## Results for iridium vacancies: maximum shift of a host atom, outward shift of the neighbours and defect formation energy

Below you find the maximum shift of a host atom, outward shift of the neighbours and defect formation energy for 13 iridium vacancies. The numbers are calculated values. We used MACE-MPA-0 in MACE.

```
crystal     crystal structure                                                                  defect  max. shift of a host atom (Å)  mean outward shift of neighbours (Å)  defect formation energy (eV)
IrTe2                    Pa-3                                            Ir vacancy, cell of 23 atoms                            0.1                                 -0.03                         -0.70
AlIr                CsCl type                                            Ir vacancy, cell of 31 atoms                            0.1                                 -0.09                          1.65
TiIrO4                   Cmmm                                            Ir vacancy, cell of 23 atoms                            0.3                                  0.18                          2.11
IrRe3                  I4/mmm                                            Ir vacancy, cell of 31 atoms                            0.0                                 -0.04                          3.18
NiPtIr2Si4                 Pm                              Ir vacancy (site 2 of 2), cell of 31 atoms                            0.2                                 -0.07                          2.09
IrRu5                     R32                                            Ir vacancy, cell of 23 atoms                            0.0                                 -0.02                          3.05
PtIr                     R-3m                                            Ir vacancy, cell of 31 atoms                            0.1                                 -0.04                          1.36
VIr                    P4/mmm  Ir vacancy, +0.75% biaxial strain in the (001) plane, cell of 31 atoms                            0.1                                 -0.05                          3.14
Ir2P             antifluorite                                            Ir vacancy, cell of 23 atoms                            0.0                                 -0.03                          0.36
Ir3RuO8                  Cmmm                              Ir vacancy (site 2 of 2), cell of 23 atoms                            0.2                                  0.13                          2.46
Al4CuIrRu2               Pmmm                                            Ir vacancy, cell of 31 atoms                            0.1                                 -0.08                          1.82
Al3Cu3Ir2                P3m1                    Ir vacancy (next to 4 Al and 7 Cu), cell of 31 atoms                            0.3                                 -0.09                          1.29
IrRu                  WC type                                            Ir vacancy, cell of 35 atoms                            0.0                                 -0.03                          2.40
```

There is no clear link between the defect formation energy and the outward shift of the neighbours here. Here is a pair with almost the same defect formation energy: the Ir vacancy in TiIrO4 at 2.11 eV, the Ir vacancy in NiPtIr2Si4 at 2.09 eV. The outward shift of the neighbours tells them apart. It is 0.18 Å for the Ir vacancy in TiIrO4 and -0.07 Å for the Ir vacancy in NiPtIr2Si4. The mean outward shift of the neighbours is -0.09 Å for the 3 crystals that contain aluminium. It is 0.00 Å for all the others. All defects here are neutral, and their energies refer to atoms exchanged with the pure elements.